Calculated net spin moment per atom outside the frozen 4f shells, formation energy and volume per atom of crystals that contain erbium

Calculations with PBE+U in VASP gave the net spin moment per atom outside the frozen 4f shells, formation energy and volume per atom shown here. The table contains 13 crystals that contain erbium. No calculation was needed for the mean atomic mass. The formula determines it.

\begin{tabular}{lrrrr}
\hline
crystal & net moment per atom, without frozen 4f (μB) & formation energy (eV/atom) & volume per atom (Å³) & mean atomic mass (u) \\
\hline
GdErSn (P6\_3/mmc) & 2.80 & -0.57 & 27.66 & 147.7 \\
GdErAg2Bi (P4\_2/mnm) & 1.45 & -0.40 & 25.31 & 149.8 \\
GdErAl6 (R3m) & 0.29 & -0.41 & 19.55 & 60.8 \\
GdErIr2Ge4 (Immm) & 0.00 & -0.77 & 19.33 & 124.9 \\
Gd2ErGa8Ni3 (Immm) & 1.03 & -0.55 & 17.48 & 86.8 \\
EuEr2O4 (Pnma) & 1.00 & -3.77 & 14.53 & 78.6 \\
SrErFe4O7 (C2) & 0.00 & -2.23 & 13.80 & 45.4 \\
SrEr2NiO5 (P4/mbm) & 0.22 & -3.06 & 12.98 & 62.3 \\
Ba2ErNi3O8 (P4/mmm) & 0.21 & -2.12 & 12.68 & 53.3 \\
Gd2ErNi11B4 (P6/mmm) & 0.79 & -0.45 & 12.02 & 65.0 \\
Er2V2O7 (Fd-3m) & 0.18 & -3.26 & 11.56 & 49.9 \\
LiErV3O8 (P3m1) & 0.23 & -2.77 & 11.39 & 35.0 \\
ErCoO3 (Pnma) & 0.00 & -2.67 & 10.29 & 54.8 \\
\hline
\end{tabular}

The largest volume per atom in the table belongs to GdErSn, at 27.66 Å³. The smallest belongs to ErCoO3, at 10.29 Å³. In most cases, the crystal with the higher mean atomic mass also has the larger volume per atom. Some pairs break this pattern. EuEr2O4 and GdErAl6 form an exception. The mean atomic mass of EuEr2O4 is 78.6 u, against 60.8 u for GdErAl6. The volume per atom of EuEr2O4 is 14.53 Å³, which is smaller than the 19.55 Å³ of GdErAl6. The mean volume per atom is 20.23 Å³ for the 6 crystals that contain gadolinium. It is 12.46 Å³ for the remaining crystals.